The following 15 crystals that contain sodium were calculated with PBEsol. The program was GPAW. The table shows their volume per atom and effective electron mass.

```
crystal	volume per atom (Å³)	electron mass (mₑ)
Na3Sb (P6_3/mmc)	28.8	0.067
K5NaSb2 (P3m1)	39.7	0.099
NaSbTeSe (P3m1)	33.5	0.106
NaAl2AgTe4 (I-4)	31.7	0.147
K4NaCuSb2 (R-3m)	33.7	0.167
NaLiSe (P4/nmm)	21.7	0.249
NaLi2As (Heusler)	16.4	0.288
NaLi5CdBr8 (Immm)	22.7	0.359
Na4TeO5 (P-1)	12.3	0.425
NaLiY2S4 (Cm)	20.7	0.470
Na3SiH7 (P4/mbm)	10.2	0.500
Na2InCl3 (P-3m1)	24.5	0.790
NaCoO2 (R-3m)	9.3	1.077
NaY2FeO6 (R-3)	11.7	1.507
RbNaTiO3 (C2/c)	14.8	1.828
```

- An inverse trend is visible. Crystals with a larger volume per atom mostly show a smaller effective electron mass.
- Not every pair follows this. Na2InCl3 has a volume per atom of 24.5 Å³, and NaLi2As one of 16.4 Å³. The effective electron mass of Na2InCl3 is larger, however, at 0.790 mₑ compared with 0.288 mₑ.
- The same holds for K4NaCuSb2 and Na3Sb. The volume per atom of K4NaCuSb2 is 33.7 Å³, and that of Na3Sb is 28.8 Å³. Thus K4NaCuSb2 has the larger volume per atom. Its effective electron mass of 0.167 mₑ is nevertheless larger than the 0.067 mₑ of Na3Sb.